Minimum direct gap and ionisation energy: results for films with (010) faces

This table holds minimum direct gap and ionisation energy for 8 films with (010) faces. The calculations used HSE06 as implemented in the unnamed code. The structures were relaxed beforehand with r2SCAN.

| crystal | crystal structure | film | minimum direct gap (eV) | ionisation energy (eV) |
|---|---|---|---|---|
| Sc2InN3(010) | Immm | 4.6 Å | 2.8 | 4.53 |
| Ga4CdBi4S(010) | R3m | 8.9 Å | 1.0 | 4.61 |
| FeAsSe(010) | P2_1/c | 8.7 Å | 0.9 | 4.63 |
| CuPbAsO4(010) | P-1 | 11.4 Å | 3.3 | 6.39 |
| NbVO5(010) | Cm | 5.5 Å | 3.5 | 7.64 |
| Cu2GeS3(010) | Imm2 | 5.5 Å | 1.1 | 5.54 |
| In3BiS6(010) | P2_1/m | 3.9 Å | 2.9 | 6.77 |
| ZnHg2Te3(010) | Imm2 | 6.7 Å | 1.7 | 5.43 |

A larger minimum direct gap tends to go with a higher ionisation energy. Sc2InN3(010) is an exception. Its minimum direct gap is larger than that of FeAsSe(010) (2.8 eV against 0.9 eV), but its ionisation energy is lower (4.53 eV against 4.63 eV). The highest ionisation energy is found for NbVO5(010) (7.64 eV), the lowest ionisation energy for Sc2InN3(010) (4.53 eV).